## A table of volume per atom, formation energy and band gap on the k-point mesh for crystals that contain silver

For 12 crystals that contain silver I computed the volume per atom, formation energy and band gap on the k-point mesh with PBE+U in VASP 6.6.1. The table gives the results. A gap below 0.1 eV counts as zero.

```json
[
  {"crystal": "CoNi3Ag4O8 (C2/m)", "volume per atom (Å³)": 10.99, "formation energy (eV/atom)": -0.732, "gap on the k-point mesh (eV)": 0.00},
  {"crystal": "V2CuAgO4 (Cm)", "volume per atom (Å³)": 12.54, "formation energy (eV/atom)": -1.807, "gap on the k-point mesh (eV)": 1.00},
  {"crystal": "NaCr4AgO8 (Pmmn)", "volume per atom (Å³)": 12.57, "formation energy (eV/atom)": -1.941, "gap on the k-point mesh (eV)": 0.28},
  {"crystal": "V3ZnAg4O8 (C2/m)", "volume per atom (Å³)": 12.91, "formation energy (eV/atom)": -1.638, "gap on the k-point mesh (eV)": 0.96},
  {"crystal": "VAgO3 (Cm)", "volume per atom (Å³)": 13.14, "formation energy (eV/atom)": -1.744, "gap on the k-point mesh (eV)": 1.55},
  {"crystal": "NbFeAgO4 (P4_122)", "volume per atom (Å³)": 13.25, "formation energy (eV/atom)": -1.970, "gap on the k-point mesh (eV)": 2.00},
  {"crystal": "CrAg2GeO5 (P4/nmm)", "volume per atom (Å³)": 13.57, "formation energy (eV/atom)": -1.379, "gap on the k-point mesh (eV)": 0.00},
  {"crystal": "EuCu9Ag2 (P6_3/mmc)", "volume per atom (Å³)": 14.93, "formation energy (eV/atom)": -0.031, "gap on the k-point mesh (eV)": 0.00},
  {"crystal": "NaVAg2F8 (Cmcm)", "volume per atom (Å³)": 15.86, "formation energy (eV/atom)": -2.367, "gap on the k-point mesh (eV)": 0.15},
  {"crystal": "CrAgAuO4 (Pnma)", "volume per atom (Å³)": 17.00, "formation energy (eV/atom)": -0.996, "gap on the k-point mesh (eV)": 1.52},
  {"crystal": "Rb2V3AgF12 (C2/m)", "volume per atom (Å³)": 17.01, "formation energy (eV/atom)": -3.009, "gap on the k-point mesh (eV)": 2.02},
  {"crystal": "Gd2AgSiP (Cmc2_1)", "volume per atom (Å³)": 23.08, "formation energy (eV/atom)": -0.804, "gap on the k-point mesh (eV)": 0.00}
]
```

The band gap on the k-point mesh and the formation energy tend to run against each other: a larger band gap on the k-point mesh mostly comes with a lower formation energy. One exception is VAgO3: its band gap on the k-point mesh is larger than that of NaVAg2F8 (1.55 eV against 0.15 eV), yet its formation energy is higher (−1.744 eV/atom against −2.367 eV/atom).